We begin with a table of 12 crystals of space group R3m and their volume per atom and density. The values come from calculations with MACE-MPA-0+D3(BJ), carried out in MACE 0.3.16. Unlike the other columns, the mean atomic mass does not come from the calculations but from the formula of each crystal.

| crystal | volume per atom (Å³) | mean atomic mass (u) | density (g/cm³) |
|---|---|---|---|
| BiSbTe3 | 32.7 | 142.7 | 7.24 |
| BiSb3Te6 | 32.1 | 134.0 | 6.93 |
| Sb2Te2S | 28.4 | 106.2 | 6.21 |
| ZnHgSe2 | 26.0 | 106.0 | 6.77 |
| LiInSe2 | 25.6 | 69.9 | 4.53 |
| VCu3Se3S | 20.2 | 63.8 | 5.25 |
| ZrHfN2Cl2 | 17.3 | 61.4 | 5.89 |
| Zn2SeS | 21.1 | 60.4 | 4.75 |
| ZnAlTlO4 | 12.0 | 51.5 | 7.11 |
| Al4GaP5 | 20.2 | 33.3 | 2.74 |
| TiSi4C5 | 10.8 | 22.0 | 3.38 |
| SiC | 10.3 | 20.0 | 3.22 |

- If we compare the density with the mean atomic mass, we see a general tendency for a higher density to come with a higher mean atomic mass.
- An exception is ZnAlTlO4. Its density (7.11 g/cm³) is higher than that of LiInSe2 (4.53 g/cm³), while its mean atomic mass (51.5 u) is lower than that of LiInSe2 (69.9 u).
- Although the atoms of LiInSe2 are heavier, it is the less dense of the two. They take up more room, 25.6 Å³ per atom against 12.0 Å³ for ZnAlTlO4, and since density is the mean atomic mass divided by the volume per atom, this explains the difference.
- Although BiSbTe3 and ZnAlTlO4 differ little in density (7.24 g/cm³ against 7.11 g/cm³), their mean atomic masses are clearly apart: 142.7 u against 51.5 u.
- The 3 crystals that contain antimony have a mean density of 6.79 g/cm³, while the others average 4.85 g/cm³.